# Computed electron affinity, minimum direct gap and ionisation energy in films with (001) faces

For 9 films with (001) faces I calculated the electron affinity, minimum direct gap and ionisation energy with SCAN, using VASP. The results are in the table. Before these runs, the structures had already been relaxed with r2SCAN.

| crystal | crystal structure | film | electron affinity (eV) | minimum direct gap (eV) | ionisation energy (eV) |
|---|---|---|---|---|---|
| BaO(001) | rock salt | 8.2 Å | 0.797 | 2.547 | 3.2 |
| YN(001) | rock salt | 17.2 Å | 2.790 | 0.577 | 3.4 |
| ZrTiO4(001) | P2_1 | 10.2 Å | 1.260 | 2.979 | 4.2 |
| YbS(001) | rock salt | 11.3 Å | 2.866 | 2.373 | 5.2 |
| BaTeO3(001) | P2_1/m | 13.5 Å | 2.324 | 3.127 | 5.3 |
| RbF(001) | rock salt | 14.4 Å | 0.357 | 5.744 | 6.1 |
| MgC2(001) | I4/mmm | 14.1 Å | 4.567 | 2.730 | 7.1 |
| BiVO4(001) | I4_1/a | 5.8 Å | 4.701 | 2.977 | 7.6 |
| Ta2O5(001) | C2/c | 5.4 Å | 4.748 | 3.181 | 7.8 |

The ionisation energy ranged from 3.2 eV for BaO(001) up to 7.8 eV for Ta2O5(001). Crystals with a higher ionisation energy mostly had a larger electron affinity as well. RbF(001) and YN(001) did not fit this. The ionisation energy of RbF(001) was higher (6.1 eV against 3.4 eV), but its electron affinity was smaller, 0.357 eV against 2.790 eV.